**Crystals that contain tellurium: band gaps**

Below, the table shows the band gaps of 10 crystals that contain tellurium, as we calculate them with TPSS in VASP. The crystal structures come from an earlier relaxation with r2SCAN. Unlike the other columns, the mean atomic mass is not a calculated result but follows from the formula.

```
crystal	structure	band gap (eV)	mean atomic mass (u)
Cd3SnTe4	I4/mmm	0.00	120.8
BiSbTe3	C2/m	0.00	142.7
Pt5Te4	P2_1/c	0.00	165.1
CdHg4Te3Se2	C2/m	0.00	145.6
Cd3Te2Se	P3m1	0.48	111.9
BiSbTe3	Immm	0.00	142.7
Cd4Te3Se	Cm	0.67	113.9
MoTe3O12	P4/mmm	0.34	41.9
MgCd2HgTe4	Cm	0.78	120.0
Mg5CdTe6	P31m	2.38	83.3
```

- The band gap and the mean atomic mass mostly move in opposite directions: a larger band gap usually comes with a lower mean atomic mass.
- Compared with MoTe3O12, MgCd2HgTe4 goes against the trend. It has a larger band gap, 0.78 eV instead of 0.34 eV, and still its mean atomic mass of 120.0 u is higher than the 41.9 u of MoTe3O12.
- Taking the 6 crystals that contain cadmium as one group, we obtain a mean band gap of 0.72 eV. The other crystals give 0.09 eV.